Band gaps for a set of crystals of four elements

Calculations with r2SCAN in GPAW 26.7.0 give the band gaps of the 9 crystals of four elements listed here. The calculations start from structures that had already been relaxed with PBE. Mean atomic masses are given for reference. They follow from the chemical formulas and are not results of the calculations.

```
crystal,structure,band gap (eV),mean atomic mass (u)
TaNbAs3P,Cm,0.00,88.27
TiGeAs2O,P2_1,0.53,57.27
La2AlCoO6,P4/mmm,0.00,45.97
GaCuAsCl,I2_12_12_1,0.51,60.91
Hf3TaNbMn,R3m,0.00,144.04
BaZrSi3O9,P-6c2,5.28,32.63
BaSrTi2O6,P4mm,2.22,41.67
Ti2NiPtSi4,Pm,0.00,57.73
La2SbBrF2,P4mm,0.35,86.25
```

The mean atomic mass and the band gap broadly move in opposite directions: where the mean atomic mass is higher, the band gap is mostly smaller. One counterexample is GaCuAsCl, whose mean atomic mass of 60.91 u is higher than that of La2AlCoO6 (45.97 u), although its band gap, 0.51 eV, is larger than the 0.00 eV of La2AlCoO6. Likewise, the band gap of La2SbBrF2 is larger than that of Ti2NiPtSi4 (0.35 eV and 0.00 eV), even though La2SbBrF2 has a higher mean atomic mass (86.25 u and 57.73 u). The 4 crystals that contain oxygen have a mean band gap of 2.01 eV, compared with 0.17 eV for the others.